Using GPAW 26.7.0 with GLLB-SC, we computed the minimum direct gaps of 8 crystals that contain titanium, and the table reports the results. All structures used here were relaxed beforehand with PBEsol. The mean atomic mass needs no calculation, since it follows from the chemical formula alone.

| crystal | structure | mean atomic mass (u) | minimum direct gap (eV) |
|---|---|---|---|
| TiPdSn | half-Heusler | 91 | 1.40 |
| TiCoSb | half-Heusler | 76 | 2.29 |
| Ti2SnPbO6 | P4/mmm | 52 | 2.39 |
| HfTi3O8 | C2/m | 38 | 4.01 |
| ZrTi3O8 | C222 | 30 | 4.47 |
| TiO2 | P4_2/nmc | 27 | 4.56 |
| Zr3TiO8 | C222 | 37 | 5.50 |
| MgTiO3 | R-3 | 24 | 6.04 |

Crystals with a larger minimum direct gap tend to have a lower mean atomic mass, although the trend is not strict. Zr3TiO8 runs against this trend. Its minimum direct gap is larger than that of ZrTi3O8 (5.50 eV against 4.47 eV), yet its mean atomic mass is higher (37 u against 30 u). The values of the minimum direct gap span a range between TiPdSn, at 1.40 eV, and MgTiO3, at 6.04 eV.